## Calculated surface energy, band gap and work function for films with (11-20) faces

The table lists surface energy, band gap and work function for 10 films with (11-20) faces. All values were calculated with PBEsol in VASP.

| crystal | crystal structure | film | surface energy (J/m²) | band gap (eV) | work function (eV) |
|---|---|---|---|---|---|
| CrTe(11-20) | NiAs type | 6.1 Å | 0.72 | 0.00 | 4.3 |
| TaCu(11-20) | R-3m | 5.5 Å | 2.14 | 0.00 | 3.7 |
| CaAlSi(11-20) | P-6m2 | 10.5 Å | 1.13 | 0.00 | 4.2 |
| ZrTiC2(11-20) | R-3m | 6.4 Å | 3.42 | 0.00 | 3.4 |
| V2C(11-20) | CdI2 type | 5.7 Å | 3.73 | 0.00 | 3.8 |
| CoNiSi4(11-20) | R-3m | 3.8 Å | 1.74 | 0.00 | 4.7 |
| GaInP2(11-20) | R-3m | 7.5 Å | 0.63 | 0.00 | 4.9 |
| Si3C(11-20) | R3m | 13.2 Å | 0.87 | 0.00 | 4.7 |
| WN2(11-20) | P6_3/mmc | 7.3 Å | 3.68 | 0.00 | 4.0 |
| Al2CuAg(11-20) | P-6m2 | 7.1 Å | 1.03 | 0.00 | 4.3 |

As a rule, the surface energy is lower in crystals whose work function is larger. The tendency does not hold for every pair. For V2C(11-20), the work function is larger than for ZrTiC2(11-20) (3.8 eV and 3.4 eV), but the surface energy is higher (3.73 J/m² and 3.42 J/m²). The surface energy is highest for V2C(11-20) (3.73 J/m²) and lowest for GaInP2(11-20) (0.63 J/m²).